For 15 crystals of space group R3m, we collect here the minimum direct gaps as calculated with r2SCAN using VASP 6.6.1. We used crystal structures relaxed earlier with PBE. The mean atomic mass is not a calculated result but follows directly from the chemical formula.

<table>
<tr><th>crystal</th><th>mean atomic mass (u)</th><th>minimum direct gap (eV)</th></tr>
<tr><td>Mg3Cd2TeS4</td><td>55.36</td><td>0.79</td></tr>
<tr><td>AlGaO3</td><td>28.94</td><td>3.47</td></tr>
<tr><td>Li2ZrAlBO6</td><td>21.72</td><td>3.58</td></tr>
<tr><td>MgPbS2</td><td>73.91</td><td>1.61</td></tr>
<tr><td>Al4AsP3</td><td>34.47</td><td>2.62</td></tr>
<tr><td>Li2ZnCdP2</td><td>42.27</td><td>1.36</td></tr>
<tr><td>Al2GaIn2N5</td><td>42.34</td><td>1.09</td></tr>
<tr><td>Al5As4P</td><td>46.56</td><td>2.43</td></tr>
<tr><td>Al6GaSb7</td><td>77.42</td><td>0.93</td></tr>
<tr><td>Al4GaAs5</td><td>55.23</td><td>1.57</td></tr>
<tr><td>MgZn2Cd2O5</td><td>45.99</td><td>0.41</td></tr>
<tr><td>Zn4SnS5</td><td>54.05</td><td>1.92</td></tr>
<tr><td>Al8AsP7</td><td>31.72</td><td>2.61</td></tr>
<tr><td>Al4InSb4As</td><td>78.47</td><td>0.15</td></tr>
<tr><td>CuSbSO</td><td>58.34</td><td>1.58</td></tr>
</table>

Of all entries, Li2ZrAlBO6 shows the largest minimum direct gap, 3.58 eV, and Al4InSb4As the smallest, 0.15 eV. In this set the mean atomic mass and the minimum direct gap pull in opposite directions: where the mean atomic mass is higher, the minimum direct gap is mostly smaller.

Not every crystal follows this pattern. Compare MgPbS2 and MgZn2Cd2O5, whose mean atomic mass values are 73.91 u and 45.99 u, respectively. Although the mean atomic mass of MgPbS2 is higher, its minimum direct gap (1.61 eV) is larger than that of MgZn2Cd2O5 (0.41 eV). Zn4SnS5 and Li2ZnCdP2 also go against the tendency. With 54.05 u, Zn4SnS5 has the higher mean atomic mass of the two (Li2ZnCdP2: 42.27 u), but its minimum direct gap of 1.92 eV is larger than the 1.36 eV found for Li2ZnCdP2.